This table covers 10 films with (10-10) faces. Listed are surface energy and mean nearest-neighbour distance, calculated at the MACE-MPA-0 level with MACE.

```json
[
  {"crystal": "AlN(10-10)", "crystal structure": "wurtzite", "film": "13.5 Å", "surface energy (J/m²)": 2.01, "mean nearest-neighbour distance (Å)": 1.8669},
  {"crystal": "VAlC2(10-10)", "crystal structure": "P6_3mc", "film": "11.4 Å", "surface energy (J/m²)": 1.71, "mean nearest-neighbour distance (Å)": 1.9327},
  {"crystal": "TiO(10-10)", "crystal structure": "P-62m", "film": "7.3 Å", "surface energy (J/m²)": 1.16, "mean nearest-neighbour distance (Å)": 2.0009},
  {"crystal": "TaN(10-10)", "crystal structure": "P-62m", "film": "10.6 Å", "surface energy (J/m²)": 2.67, "mean nearest-neighbour distance (Å)": 2.0047},
  {"crystal": "MoN(10-10)", "crystal structure": "NiAs type", "film": "10.0 Å", "surface energy (J/m²)": 0.83, "mean nearest-neighbour distance (Å)": 2.1176},
  {"crystal": "Al3CoNi2(10-10)", "crystal structure": "P-3m1", "film": "17.5 Å", "surface energy (J/m²)": 1.96, "mean nearest-neighbour distance (Å)": 2.4480},
  {"crystal": "HfCr2(10-10)", "crystal structure": "P6_3/mmc", "film": "8.6 Å", "surface energy (J/m²)": 2.23, "mean nearest-neighbour distance (Å)": 2.5372},
  {"crystal": "Cu5W(10-10)", "crystal structure": "P6_322", "film": "11.6 Å", "surface energy (J/m²)": 2.07, "mean nearest-neighbour distance (Å)": 2.5473},
  {"crystal": "NiPtTe2(10-10)", "crystal structure": "P-3m1", "film": "7.2 Å", "surface energy (J/m²)": 0.27, "mean nearest-neighbour distance (Å)": 2.6444},
  {"crystal": "HfRe2(10-10)", "crystal structure": "P6_3/mmc", "film": "9.0 Å", "surface energy (J/m²)": 2.66, "mean nearest-neighbour distance (Å)": 2.6686}
]
```

In this table, surface energy and mean nearest-neighbour distance show no clear relation. Mean nearest-neighbour distance is largest for HfRe2(10-10) (2.6686 Å) and smallest for AlN(10-10) (1.8669 Å). A similar surface energy does not mean a similar mean nearest-neighbour distance: TaN(10-10) and HfRe2(10-10) have 2.67 J/m² and 2.66 J/m², but 2.0047 Å and 2.6686 Å.